Calculated Fermi velocities of crystals with the Heusler structure

The table lists Fermi velocities for 15 crystals with the Heusler structure, calculated with PBE in FLEUR. The geometries are those relaxed beforehand with PBEsol. Unlike the other values, the mean atomic mass follows directly from the formula.

| crystal | mean atomic mass (u) | mean Fermi velocity (×10⁵ m/s) |
|---|---|---|
| TbZn2In | 101.13 | 1.047 |
| MnAlFe2 | 48.40 | 1.226 |
| Ni2CuMo | 69.22 | 2.046 |
| HfVFe2 | 85.28 | 2.666 |
| MgSc2Al | 35.30 | 3.104 |
| CrBe2Co | 32.24 | 3.487 |
| TiMnRh2 | 77.16 | 3.753 |
| MnRh2Ge | 83.35 | 3.918 |
| InNi2Sb | 88.49 | 4.691 |
| TiNbMo2 | 83.17 | 5.112 |
| ZnNi2Cu | 61.58 | 5.974 |
| ZnNi2Pb | 97.49 | 5.988 |
| LiIn2Ru | 84.41 | 6.462 |
| AlGaNi2 | 53.52 | 7.226 |
| Zn2AgAu | 108.90 | 14.327 |

Sorted by mean atomic mass, the crystals show no clear pattern in Fermi velocity. The 4 crystals that contain zinc have a mean Fermi velocity of 6.834 ×10⁵ m/s, the rest 3.972 ×10⁵ m/s. Of all entries, TbZn2In shows the lowest Fermi velocity, 1.047 ×10⁵ m/s, and Zn2AgAu the highest Fermi velocity, 14.327 ×10⁵ m/s.